Calculated values of maximum shift of a host atom and density of states near the Fermi level: point defects in crystals that contain silicon

Calculated maximum shift of a host atom and density of states near the Fermi level are given below for 9 point defects in crystals that contain silicon. All values were obtained with GFN1-xTB using tblite.

```
crystal	crystal structure	defect	max. shift of a host atom (Å)	DOS within 0.4 eV of the Fermi level (states/eV per atom)
Si3Ge3SnC	R3m	Si-on-C antisite, cell of 32 atoms	0.377	0.181
Si5GeSnC5	P3m1	Si vacancy (site 3 of 5), cell of 35 atoms	0.415	0.229
SiGe4C5	Cm	Ge interstitial, cell of 31 atoms	1.980	0.043
Si3C	P-4m2	C-on-Si antisite (next to 2 C), +1.2% biaxial strain in the (001) plane, cell of 32 atoms	0.336	0.199
TaSi3C4	P3m1	C interstitial, cell of 33 atoms	0.395	0.276
Si4Ge3C	P-43m	Ge vacancy, cell of 31 atoms	0.354	0.300
Si4Ge3Sn	P3m1	Si vacancy (next to 1 Ge and 3 Sn), cell of 31 atoms	0.591	0.300
SiGe4C	P3m1	C vacancy, cell of 23 atoms	0.849	0.308
Si2Ge5Sn	P3m1	Ge-on-Si antisite (site 1 of 2), cell of 32 atoms	0.048	0.125
```

In this table there is no clear relation between the maximum shift of a host atom and the density of states near the Fermi level. In terms of density of states near the Fermi level, the C vacancy in SiGe4C comes top with 0.308 states/eV per atom and the Ge interstitial in SiGe4C5 bottom with 0.043 states/eV per atom.